Calculated elastic constant C12 and lattice parameter a for crystals with the half-Heusler structure

The following table gives elastic constant C12 and lattice parameter a for 15 crystals with the half-Heusler structure, as calculated by SevenNet at the SevenNet-l3i5 level.

| crystal | C12 (GPa) | a (Å) |
|---|---|---|
| NaLiS | 17 | 6.20 |
| SrMgGe | 23 | 7.07 |
| BaMgGe | 23 | 7.35 |
| CaMgGe | 28 | 6.80 |
| ErZnPb | 45 | 6.64 |
| ThPdSn | 67 | 6.80 |
| CdPtSi | 85 | 6.16 |
| AlGaCo | 90 | 5.67 |
| AlCoNi | 120 | 5.43 |
| ZnPtSi | 132 | 5.88 |
| AlCoCu | 132 | 5.54 |
| TiNiGe | 133 | 5.63 |
| NiPtSi | 140 | 5.54 |
| AlCoRu | 157 | 5.70 |
| VCoSi | 198 | 5.45 |

Crystals with a larger lattice parameter a tend to have a lower elastic constant C12. AlCoRu departs from the tendency relative to AlCoNi: lattice parameter a 5.70 Å against 5.43 Å, elastic constant C12 157 GPa against 120 GPa. Its elastic constant C12 is thus higher although its lattice parameter a is larger.

For the 3 entries that contain magnesium, the mean lattice parameter a is 7.07 Å. It is 5.89 Å for all other entries. For CaMgGe 6.80 Å, SrMgGe 7.07 Å, BaMgGe 7.35 Å, where only one element changes down its group, each step raises lattice parameter a. The largest lattice parameter a in the table is that of BaMgGe (7.35 Å), the smallest that of AlCoNi (5.43 Å).